### Distance to the site's neighbours, change in volume per atom and gap between filled and empty levels of point defects in crystals that contain oxygen

This table covers 11 point defects in crystals that contain oxygen. The columns give distance to the site's neighbours, change in volume per atom and gap between filled and empty levels, calculated with r2SCAN in the unnamed plane-wave code.

| crystal | crystal structure | defect | mean distance to neighbours (Å) | change in volume (%) | gap between filled and empty levels (eV) |
|---|---|---|---|---|---|
| Ca2NbBiO6 | Amm2 | Ta-doped, cell of 40 atoms | 1.8479 | 0.042 | 3.490 |
| LiLa2FeO6 | R-3 | Ru-doped, cell of 40 atoms | 1.9367 | 1.977 | 0.855 |
| LaGaO3 | R-3c | Ge-doped, cell of 30 atoms | 2.0033 | 1.671 | 0.000 |
| B3BiO6 | C2 | Sn-doped, cell of 40 atoms | 2.0094 | 6.155 | 1.233 |
| ZnAl2O4 | spinel | 25% Se | 2.1514 | 3.952 | 2.241 |
| AlGaBi2O6 | R3 | Ti-doped, cell of 40 atoms | 2.1628 | -1.832 | 0.949 |
| Mg2Zn5O7 | R3m | La-doped, cell of 42 atoms | 2.2677 | 3.818 | 0.000 |
| InO | I4/mmm | 25% Pb | 2.3072 | 9.668 | 0.000 |
| Ba2LaRuO6 | P-1 | Cl-doped, cell of 40 atoms | 2.3994 | 1.811 | 0.000 |
| CaMo2PbO8 | I-4 | 6.25% Cl | 2.4073 | 5.072 | 0.916 |
| LiNbO3 | R3c | K-doped, cell of 40 atoms | 2.5218 | 5.094 | 3.682 |

The crystals that contain lanthanum number 3. Their gap between filled and empty levels is 0.285 eV on average, against 1.564 eV for the others. Sorting by distance to the site's neighbours gives no clear order in the gap between filled and empty levels.